Calculated band gap and surface energy for films with (10-10) faces

Listed below are 6 films with (10-10) faces together with their band gap and surface energy, as obtained from calculations with r2SCAN+D4 in the unnamed plane-wave code.

```
crystal,crystal structure,film,band gap (eV),surface energy (J/m²)
GaCuO2(10-10),R-3m,6.9 Å,0.00,2.2
LaCuO2(10-10),R-3m,7.8 Å,0.00,1.8
CdS(10-10),wurtzite,14.3 Å,1.80,0.5
AlP(10-10),wurtzite,16.7 Å,2.15,1.0
CdTe(10-10),wurtzite,4.0 Å,2.17,0.3
In2S3(10-10),R-3c,5.7 Å,2.32,0.5
```

As a rule, though not without exceptions, a higher surface energy is accompanied by a smaller band gap. The trend does not hold for all pairs. The surface energy of AlP(10-10) is higher than that of CdS(10-10) (1.0 J/m² against 0.5 J/m²), but its band gap is larger (2.15 eV against 1.80 eV).